Debye temperature, elastic constant C33, elastic constant C12 and formation energy across crystals that contain tantalum

What follows is a table of 14 crystals that contain tantalum, each given with its Debye temperature, elastic constant C33, elastic constant C12 and formation energy. None of these figures was measured: they come from calculations with PBEsol, carried out in the unnamed plane-wave code.

| crystal | elastic Debye temperature (K) | C33 (GPa) | C12 (GPa) | formation energy (eV/atom) |
|---|---|---|---|---|
| ZrTaCu2 (P-6m2) | 262 | 233 | 131.46 | 0.2353 |
| TaNb6 (I4/mmm) | 235 | 267 | 143.63 | −0.0035 |
| TaNbC2 (P-4m2) | 405 | 318 | 168.88 | −0.0179 |
| TaAlCuAg (P4mm) | 349 | 191 | 94.16 | −0.0746 |
| TaMo2 (P4/mmm) | 382 | 446 | 163.29 | −0.1546 |
| TiTaRhRu (P4mm) | 366 | 373 | 154.66 | −0.5524 |
| TaNb3C4 (R-3m) | 712 | 564 | 166.60 | −0.6494 |
| TiTaAl2Ru4 (R-3m) | 459 | 395 | 167.53 | −0.7344 |
| TaWMoP3 (P3m1) | 492 | 490 | 137.80 | −0.7503 |
| LiTaSe3 (R3c) | 219 | 95 | 27.96 | −0.7692 |
| HfTaC2 (P4/nmm) | 581 | 676 | 203.69 | −0.8549 |
| TaN (wurtzite) | 340 | 556 | 187.22 | −0.8839 |
| HfTaVN3 (P-6) | 550 | 636 | 206.37 | −1.2667 |
| Hf2TiTaN4 (I-4m2) | 556 | 673 | 118.38 | −1.6790 |

The highest formation energy in the table belongs to ZrTaCu2 (0.2353 eV/atom), the lowest to Hf2TiTaN4 (−1.6790 eV/atom). Broadly speaking, elastic constant C33 and formation energy move in opposite directions in this table. The tendency does not hold everywhere. For TaMo2, the elastic constant C33 is 446 GPa, above the 95 GPa of LiTaSe3, but the formation energy of TaMo2, −0.1546 eV/atom, is higher than that of LiTaSe3, −0.7692 eV/atom. Similar elastic constants C33 of 676 GPa and 673 GPa conceal a clear difference in formation energy between HfTaC2 and Hf2TiTaN4: −0.8549 eV/atom compared with −1.6790 eV/atom. A mean formation energy of −1.2765 eV/atom is found for the 3 entries that contain nitrogen, compared with −0.3933 eV/atom for the rest.